This table holds band gap and formation energy of 17 crystals of space group R3. Each value is a PBE result from VASP.

```
crystal        band gap (eV)  formation energy (eV/atom)
NaLiHfWO6              2.785                     -2.5692
Hf2MnZnO6              2.111                     -2.6195
MgZnCd2Sn4O12          1.339                     -1.6035
ZrTiNi2O6              1.146                     -2.1577
Al2GeSnO6              1.103                     -2.0450
AlFeBiAsO6             0.815                     -1.5670
Sc2TiBiO6              0.177                     -2.7319
TiCr3Si4               0.000                     -0.3330
Co3NiSi4               0.000                     -0.5738
Ni3RuSn4               0.000                     -0.0718
MnCdSn2O6              0.000                     -1.4725
Co3MoSi3Ge             0.000                     -0.3414
Al4CoNi3               0.000                     -0.5789
Ru4SiPb3               0.000                      0.3438
Ag2WSnS6               0.000                     -0.1594
In4Ni3Pt               0.000                     -0.1543
Ir8Si7Ge               0.000                     -0.5210
```

Of all entries, Ru4SiPb3 shows the highest formation energy (0.3438 eV/atom) and Sc2TiBiO6 the lowest (-2.7319 eV/atom). Band gap and formation energy tend to move in opposite directions. A larger band gap usually comes with a lower formation energy. Against the trend, MgZnCd2Sn4O12 has a larger band gap than Sc2TiBiO6, 1.339 eV against 0.177 eV, and a formation energy that is higher, -1.6035 eV/atom against -2.7319 eV/atom. Split the table into the 8 crystals that contain oxygen and the rest. The mean formation energy is -2.0958 eV/atom in the first group and -0.2655 eV/atom in the second. Some of these crystals exist only on paper. Calculations like these cannot tell which of them can be made.